Calculated distance to the site's neighbours, maximum gap near the Fermi level and change in volume per atom of fluorine-doped crystals

We calculate the distance to the site's neighbours, maximum gap near the Fermi level and change in volume per atom of 18 fluorine-doped crystals with PBEsol, using GPAW, and collect the values in the table below.

```
crystal    crystal structure                                                              defect  mean distance to neighbours (Å)  max. gap near the Fermi level (eV)  change in volume (%)
Rb4HCl3               P4/mmm                                           F-doped, cell of 32 atoms                            3.007                                3.13                -2.792
Cd2SeS                   R3m                                           F-doped, cell of 28 atoms                            2.671                                0.40                 0.693
La2O3                  P-3m1                                           F-doped, cell of 30 atoms                            2.476                                3.81                 0.359
HfSnO4                  Cmmm                                           F-doped, cell of 24 atoms                            2.253                                2.04                 2.099
ZnO                   I4/mmm  F-doped, −0.8% biaxial strain in the (001) plane, cell of 32 atoms                            2.236                                0.45                 1.694
Zn2Sn3O8              P6_3mc                                           F-doped, cell of 26 atoms                            2.233                                1.09                 1.806
MgZn4O5                   Cm                                           F-doped, cell of 30 atoms                            2.173                                0.96                 1.966
MgZn5O6                 P3m1                                           F-doped, cell of 36 atoms                            2.173                                0.59                 1.726
ZrO2                P4_2/nmc                                           F-doped, cell of 24 atoms                            2.157                                3.94                 0.391
MgZn3O4                 P3m1                                           F-doped, cell of 32 atoms                            2.152                                1.03                 1.821
ZrHfGe2O8                I-4                                           F-doped, cell of 24 atoms                            2.078                                2.59                 2.354
GeO2                    Pnnm    F-doped, −1% biaxial strain in the (100) plane, cell of 24 atoms                            2.059                                1.40                 2.466
SiGeN2O                   Cc                                           F-doped, cell of 30 atoms                            2.056                                1.80                 2.054
SiGeO4                  Cmmm                                           F-doped, cell of 24 atoms                            2.050                                2.21                 4.103
W3MoO12                   P4                                           F-doped, cell of 32 atoms                            2.004                                0.26                 2.435
TiSi3O8                 Immm                                           F-doped, cell of 36 atoms                            1.994                                1.93                 0.548
SiO2                P4_2/mnm                                           F-doped, cell of 24 atoms                            1.975                                4.11                 4.365
Ge2N2O                Cmc2_1                                           F-doped, cell of 30 atoms                            1.957                                2.27                 2.994
```

The change in volume per atom is largest for F-doped SiO2, at 4.365 %, and smallest for F-doped Rb4HCl3, at -2.792 %. The table shows a general tendency for the distance to the site's neighbours to decrease as the change in volume per atom increases, although not in every case. An exception is F-doped HfSnO4: its change in volume per atom of 2.099 % is larger than that of F-doped TiSi3O8 (0.548 %), while its distance to the site's neighbours of 2.253 Å is larger than that of F-doped TiSi3O8 (1.994 Å).